Each row of the table below is one of 8 crystals of space group P4/mmm that contain oxygen. The columns give the Poisson's ratio and elastic constant C12, which we calculated with SevenNet-l3i5 in SevenNet 0.13.0.

| crystal | Poisson's ratio | C12 (GPa) |
|---|---|---|
| Sr2NbAlO6 | 0.250 | 100.99 |
| Rb2Hf2O5 | 0.295 | 125.15 |
| ZrTiSn2O6 | 0.306 | 137.58 |
| ZrTiGe2O6 | 0.337 | 160.97 |
| BaSn2PbO6 | 0.251 | 84.64 |
| ZrTiPb2O6 | 0.293 | 125.97 |
| LiInO | 0.247 | 20.92 |
| Ba2NbRuO6 | 0.297 | 108.51 |

Of all the crystals, ZrTiGe2O6 had the highest elastic constant C12 (160.97 GPa), while LiInO had the lowest (20.92 GPa). As a rule, a higher elastic constant C12 went along with a higher Poisson's ratio in this table. The rule was a tendency, and it had exceptions. Not all crystals followed this. Compared with Ba2NbRuO6, ZrTiPb2O6 had a higher elastic constant C12, 125.97 GPa against 108.51 GPa, and still a lower Poisson's ratio, 0.293 against 0.297. In the series ZrTiGe2O6 160.97 GPa, ZrTiSn2O6 137.58 GPa, ZrTiPb2O6 125.97 GPa, only one element changed, each time to the next one down the same group. Each step lowered the elastic constant C12. Among the crystals, 3 contain zirconium. Their mean elastic constant C12 was 141.51 GPa, while the others had a mean elastic constant C12 of 88.04 GPa.